Results: band gaps for crystals of space group Imm2 that contain phosphorus

For 9 crystals of space group Imm2 that contain phosphorus I calculated the band gaps with TPSS, using VASP. The results are in the table. Before these calculations I had relaxed all crystal structures with PBEsol. The mean atomic mass needs no calculation beyond the formula itself. These are calculated results only. They do not show whether all the crystals can be made, and some have never existed except on paper.

| crystal | band gap (eV) | mean atomic mass (u) |
|---|---|---|
| In3SbAsP | 0.0 | 95.4 |
| Ga3BiAsP | 0.0 | 87.3 |
| In3BiAsP | 0.0 | 109.9 |
| AlIn2Sb2P | 0.2 | 88.5 |
| Al3BiAsP | 0.8 | 66.0 |
| Ga2In3P5 | 1.1 | 63.9 |
| Al3SbAsP | 1.1 | 51.4 |
| Al3Ga2As3P2 | 1.5 | 50.7 |
| Al3Ga2P5 | 1.7 | 37.5 |

Among the entries, 5 crystals contain aluminium. Their mean band gap is 1.1 eV, while the others average 0.3 eV. On the whole, the band gap is smaller where the mean atomic mass is higher. One pair that does not fit is AlIn2Sb2P (mean atomic mass 88.5 u, band gap 0.2 eV) and Ga3BiAsP (mean atomic mass 87.3 u, band gap 0.0 eV). The mean atomic mass of AlIn2Sb2P is higher, and still its band gap is larger.